**Sheets that contain oxygen: minimum direct gap, ionisation energy and electron affinity**

The table below lists the calculated minimum direct gap, ionisation energy and electron affinity of 8 sheets that contain oxygen, obtained with PBEsol+D3(BJ) in GPAW 26.7.0. These values were computed on structures relaxed beforehand with PBE+D3(BJ).

```
crystal,form,minimum direct gap (eV),ionisation energy (eV),electron affinity (eV)
LiIO4,4 layers,1.9,8.403,6.485
BiClO,3 layers,3.0,7.481,4.958
Bi2BrClO2,2 layers,2.3,7.087,4.874
Sb2Te2O,2 layers,0.4,4.396,3.990
TeO2,2 layers,2.2,5.512,3.310
SnO,single layer,3.1,5.270,2.277
SbPO4,single layer,4.3,6.415,2.131
Li4I2O,single layer,4.6,6.017,1.535
```

Next, set minimum direct gap against electron affinity. On the whole, the crystals with a larger minimum direct gap are those with a smaller electron affinity. Against the tendency, BiClO combines a larger minimum direct gap than Sb2Te2O (3.0 eV against 0.4 eV) with an electron affinity that is larger (4.958 eV against 3.990 eV). Reading down the column, Li4I2O has the largest minimum direct gap, 4.6 eV, and Sb2Te2O the smallest, 0.4 eV.